# Crystals that contain bismuth: effective hole mass, mean nearest-neighbour distance and band gap

Here are the calculated effective hole mass, mean nearest-neighbour distance and band gap of 18 crystals that contain bismuth. Method: PBE+D3(BJ), run in VASP.

```
crystal       structure  hole mass (mₑ)  mean nearest-neighbour distance (Å)  band gap (eV)
Nb2BiSbCl16          C2             2.0                                 2.39          1.563
Bi4TeS5            C2/m             0.4                                 2.80          0.652
BiSb3S4Br4           Pm             0.8                                 2.69          1.593
NbBiBr8            C2/m             0.5                                 2.60          0.403
Bi2Te2S             R3m             0.2                                 2.97          0.601
ScBi2SbTe6          R3m             0.1                                 3.01          0.454
BiSbTeSeS          P2/m             0.3                                 2.81          0.593
BiTeCl           P6_3mc             0.7                                 2.99          1.192
Bi4TeSe2S3           Cm             0.3                                 2.85          0.462
InBi2SbS6           R3m             0.6                                 2.70          0.626
TiBeBi2O6          P4mm             0.6                                 1.89          1.693
Zn3Bi2S2Cl8        C2/m             1.5                                 2.55          2.687
BiSbTeSeS           R3m             0.3                                 2.85          0.732
ScBi2SbTe3S3         Cm             0.2                                 2.76          0.627
Bi2Te2Se            R3m             0.1                                 3.02          0.371
Sc2Bi2Te3S3          Cm             0.5                                 2.72          0.810
AlGaBi2O6            R3             1.6                                 2.01          2.954
BiSb3Br4O4         I4mm             0.9                                 2.53          1.564
```

The band gap of Nb2BiSbCl16 is 1.563 eV, close to the 1.564 eV of BiSb3Br4O4. Yet the effective hole mass is 2.0 mₑ for Nb2BiSbCl16 and 0.9 mₑ for BiSb3Br4O4. A larger band gap tends to go with a larger effective hole mass. The trend fails for ScBi2SbTe3S3 and NbBiBr8. ScBi2SbTe3S3 has the larger band gap of the two, 0.627 eV against 0.403 eV. Still, its effective hole mass is smaller, at 0.2 mₑ against 0.5 mₑ. This also happens for TiBeBi2O6 and Nb2BiSbCl16. TiBeBi2O6 has the larger band gap, 1.693 eV compared with 1.563 eV. Still, the effective hole mass of TiBeBi2O6 is smaller, 0.6 mₑ compared with 2.0 mₑ.

The band gaps here come from PBE+D3(BJ). They are usually smaller than measured values.